**Data memo: density and elastic constant C44 of crystals that contain gallium**

Calculations with r2SCAN in the unnamed plane-wave code gave the density and elastic constant C44 shown below for 8 crystals that contain gallium.

| crystal | structure | density (g/cm³) | C44 (GPa) |
|---|---|---|---|
| MnGaNi2 | Heusler | 8.376 | 121 |
| GaInO3 | R-3 | 6.941 | 74 |
| Sr2GaSbO6 | P4/mmm | 6.212 | 103 |
| Y2AlGaO6 | R3 | 5.827 | 99 |
| Ga4Sb3P | P-43m | 5.291 | 48 |
| GaIn2P3 | P3m1 | 4.540 | 35 |
| Al3GaO6 | R-3 | 4.425 | 92 |
| Mg2GaAgSe4 | I-42m | 4.398 | 25 |

Sorting by elastic constant C44 shows a tendency: a higher elastic constant C44 is usually paired with a higher density. One exception is Y2AlGaO6 against GaInO3: Y2AlGaO6 has the higher elastic constant C44 (99 GPa against 74 GPa), yet its density is lower (5.827 g/cm³ against 6.941 g/cm³). The density is highest for MnGaNi2, at 8.376 g/cm³, and lowest for Mg2GaAgSe4, at 4.398 g/cm³.

The calculations do not address whether these crystals can all be made. Some have not been made.